We calculated the band gap, mean nearest-neighbour distance and formation energy of 7 crystals of space group Cmcm with r2SCAN+rVV10, using the unnamed code, and collected the results in the table below. Values of the mean atomic mass were taken from the formula of each crystal rather than from the calculations.

```
crystal	band gap (eV)	mean nearest-neighbour distance (Å)	formation energy (eV/atom)	mean atomic mass (u)
NaY2CuS4	1.128	2.5468	-1.9490	49.07
Al3NiCuRh	0.000	2.4589	-0.4993	51.02
KY2CuS4	1.138	2.5706	-2.0114	51.09
ScZnNi	0.000	2.5443	-0.4877	56.34
RbY2CuS4	1.163	2.5858	-2.0059	56.88
CsY2CuS4	1.212	2.6081	-1.9952	62.81
ZrCu	0.000	2.6287	-0.1387	77.39
```

The band gap increased monotonically down the group in the series NaY2CuS4 1.128 eV, KY2CuS4 1.138 eV, RbY2CuS4 1.163 eV, CsY2CuS4 1.212 eV. A higher formation energy was, as a rule, accompanied by a smaller band gap. The comparison of CsY2CuS4 with KY2CuS4 ran counter to this: a formation energy of −1.9952 eV/atom against −2.0114 eV/atom came with a band gap of 1.212 eV against 1.138 eV, so the band gap of CsY2CuS4 was larger.